Below are formation energy, mean nearest-neighbour distance and density of 15 crystals that contain aluminium. All values were calculated with PBEsol+D3 in SIESTA.

```json
[
  {"crystal": "AlIn6Sb7 (R3m)", "formation energy (eV/atom)": -0.0724, "mean nearest-neighbour distance (Å)": 2.7826, "density (g/cm³)": 5.5},
  {"crystal": "AlGa3Sb4 (P-4m2)", "formation energy (eV/atom)": -0.1118, "mean nearest-neighbour distance (Å)": 2.6515, "density (g/cm³)": 5.2},
  {"crystal": "AlIn4SbP4 (Cm)", "formation energy (eV/atom)": -0.2057, "mean nearest-neighbour distance (Å)": 2.5062, "density (g/cm³)": 4.7},
  {"crystal": "AlIn4SbAs3P (P1)", "formation energy (eV/atom)": -0.2237, "mean nearest-neighbour distance (Å)": 2.5288, "density (g/cm³)": 5.2},
  {"crystal": "AlIn4SbAsP3 (P1)", "formation energy (eV/atom)": -0.2254, "mean nearest-neighbour distance (Å)": 2.4995, "density (g/cm³)": 4.9},
  {"crystal": "AlIn4SbP4 (I-4)", "formation energy (eV/atom)": -0.2268, "mean nearest-neighbour distance (Å)": 2.4888, "density (g/cm³)": 4.7},
  {"crystal": "AlIn3Hg2Te8 (C2)", "formation energy (eV/atom)": -0.2848, "mean nearest-neighbour distance (Å)": 2.7468, "density (g/cm³)": 6.5},
  {"crystal": "Al3InHg2Te8 (C2)", "formation energy (eV/atom)": -0.3196, "mean nearest-neighbour distance (Å)": 2.6734, "density (g/cm³)": 6.1},
  {"crystal": "Al2InAsP2 (I-4m2)", "formation energy (eV/atom)": -0.3967, "mean nearest-neighbour distance (Å)": 2.4228, "density (g/cm³)": 3.7},
  {"crystal": "AlGaTl2Se4 (I-42m)", "formation energy (eV/atom)": -0.6840, "mean nearest-neighbour distance (Å)": 2.6267, "density (g/cm³)": 6.8},
  {"crystal": "AlTlSe2 (I4/mcm)", "formation energy (eV/atom)": -0.7690, "mean nearest-neighbour distance (Å)": 2.6188, "density (g/cm³)": 6.4},
  {"crystal": "Al2AgAuS4 (I-4)", "formation energy (eV/atom)": -0.7786, "mean nearest-neighbour distance (Å)": 2.3125, "density (g/cm³)": 5.0},
  {"crystal": "AlAgO2 (I-42d)", "formation energy (eV/atom)": -1.9486, "mean nearest-neighbour distance (Å)": 1.9182, "density (g/cm³)": 5.6},
  {"crystal": "AlAuO2 (P6_3/mmc)", "formation energy (eV/atom)": -2.0133, "mean nearest-neighbour distance (Å)": 1.9636, "density (g/cm³)": 9.7},
  {"crystal": "Rb2KAlF6 (Fm-3m)", "formation energy (eV/atom)": -3.3616, "mean nearest-neighbour distance (Å)": 2.1402, "density (g/cm³)": 3.7}
]
```

Where the mean nearest-neighbour distance is larger, the formation energy is usually higher too. Compare Al3InHg2Te8 and AlIn4SbP4 (Cm): the mean nearest-neighbour distance is larger for Al3InHg2Te8 (2.6734 Å, against 2.5062 Å), but the formation energy is lower (-0.3196 eV/atom, against -0.2057 eV/atom). The mean nearest-neighbour distance is largest for AlIn6Sb7, at 2.7826 Å, and smallest for AlAgO2, at 1.9182 Å.